**Crystals of three elements: Poisson's ratio and estimated Vickers hardness**

The table below lists the Poisson's ratio and estimated Vickers hardness of 8 crystals of three elements, all calculated with MACE-MPA-0 in MACE.

```
crystal    structure  Poisson's ratio  estimated Vickers hardness (GPa)
Ga3InN4           Cm           0.2516                             12.69
Ga3InP4           Cm           0.2850                              5.83
AlGa2As3          Cm           0.3034                              4.92
Si5Ge2C3          Cm           0.3049                              8.83
AlIn3N4        P-43m           0.3089                              8.81
Ga2In5As7        R3m           0.3170                              3.31
AlInAs2        P-4m2           0.3195                              3.96
InBP2            R3m           0.3581                              3.39
```

By and large, the higher the Poisson's ratio, the lower the estimated Vickers hardness. The tendency has exceptions, among them Si5Ge2C3 and Ga3InP4. Although the Poisson's ratio of Si5Ge2C3 is higher, at 0.3049 against 0.2850, its estimated Vickers hardness is higher: 8.83 GPa against 5.83 GPa.